# Density of states near the Fermi level and formation energy across a set of crystals of space group Cm that contain selenium

Each row of the table is one of 12 crystals of space group Cm that contain selenium, and the columns give the density of states near the Fermi level and formation energy. These values were obtained by calculation with PBE+D3(BJ) in the unnamed code.

```
crystal     DOS within 0.2 eV of the Fermi level (states/eV per atom)  formation energy (eV/atom)
Ta2PdSe3S3                                                       0.15                      −0.830
Hf2Te2SeS                                                        0.15                      −1.146
TaSn2SeS5                                                        0.22                      −0.671
TaSn2Se3S3                                                       0.22                      −0.588
TiPtTeSe3                                                        0.28                      −0.644
TaFeSe4                                                          0.31                      −0.557
TiNbSnSe6                                                        0.34                      −0.735
ReWSe4                                                           0.38                      −0.339
ReMoSe4                                                          0.41                      −0.408
TiWSnSe6                                                         0.42                      −0.568
NbWSe4                                                           0.50                      −0.704
NbMoSe2S2                                                        0.53                      −0.929
```

If you look for a link between formation energy and density of states near the Fermi level here, you will not find a clear one. The 3 crystals that contain niobium have a mean density of states near the Fermi level of 0.46 states/eV per atom. For the others the mean is 0.28 states/eV per atom.